**Change in volume per atom, distance to the site's neighbours and gap between filled and empty levels in point defects in crystals that contain hafnium**

This table gives calculated values of the change in volume per atom, distance to the site's neighbours and gap between filled and empty levels for 7 point defects in crystals that contain hafnium. The calculations were carried out with PBE+D3(BJ) in the unnamed plane-wave code.

| crystal | crystal structure | defect | change in volume (%) | mean distance to neighbours (Å) | gap between filled and empty levels (eV) |
|---|---|---|---|---|---|
| ZrHfSe2S2 | P3m1 | Cl-doped, cell of 24 atoms | −0.26 | 2.664 | 0.000 |
| HfSn2SeS5 | P3m1 | Te-doped, cell of 36 atoms | 1.20 | 2.853 | 0.099 |
| ZrHfBr8 | P2 | S-doped, cell of 40 atoms | −0.29 | 2.368 | 0.505 |
| HfS2 | CdI2 type | Zr-doped, cell of 27 atoms | 0.08 | 2.557 | 0.820 |
| HfSe2 | CdI2 type | Ti-doped, cell of 27 atoms | −1.51 | 2.586 | 0.133 |
| Hf3TiSe3S5 | P3m1 | Bi-doped, cell of 48 atoms | 2.47 | 2.736 | 0.000 |
| ZrHf3Se3S5 | Cm | Sc-doped, cell of 24 atoms | −1.15 | 2.600 | 0.000 |

The gap between filled and empty levels and the distance to the site's neighbours tend to move in opposite directions: most crystals with a larger gap between filled and empty levels have a smaller distance to the site's neighbours. A case that does not fit is that of Te-doped HfSn2SeS5 and Cl-doped ZrHfSe2S2. The gap between filled and empty levels is 0.099 eV for Te-doped HfSn2SeS5 and 0.000 eV for Cl-doped ZrHfSe2S2, and the distance to the site's neighbours is 2.853 Å and 2.664 Å, so the crystal with the larger gap between filled and empty levels here has the larger distance to the site's neighbours.